Using CP2K, I obtained the mean nearest-neighbour distance, density and density of states near the Fermi level of 6 crystals of space group I4_1/amd that contain nitrogen at the PBE level. These calculated values are listed in the table. I obtained the mean atomic mass from the chemical formula alone, not from the calculations.

```
crystal  mean nearest-neighbour distance (Å)  mean atomic mass (u)  density (g/cm³)  DOS within 0.2 eV of the Fermi level (states/eV per atom)
V2N                                     1.95                 38.63            5.938                                                        0.9
Ta2N                                    2.15                125.30           15.761                                                        0.4
Ti2N                                    2.05                 36.58            4.764                                                        0.4
Mo2N                                    2.10                 68.64            9.423                                                        0.7
W2N                                     2.11                127.23           17.455                                                        0.6
TiNbN2                                  2.14                 42.20            6.800                                                        0.5
```

On the whole, the mean nearest-neighbour distance rises with the density: where the density is higher, the mean nearest-neighbour distance is mostly larger too. I find a departure from this tendency in V2N and Ti2N. The density is 5.938 g/cm³ for V2N and 4.764 g/cm³ for Ti2N, so it is higher for V2N, yet the mean nearest-neighbour distance of V2N, 1.95 Å, is smaller than the 2.05 Å of Ti2N. The calculated mean nearest-neighbour distance is smallest for V2N, with 1.95 Å, and largest for Ta2N, with 2.15 Å.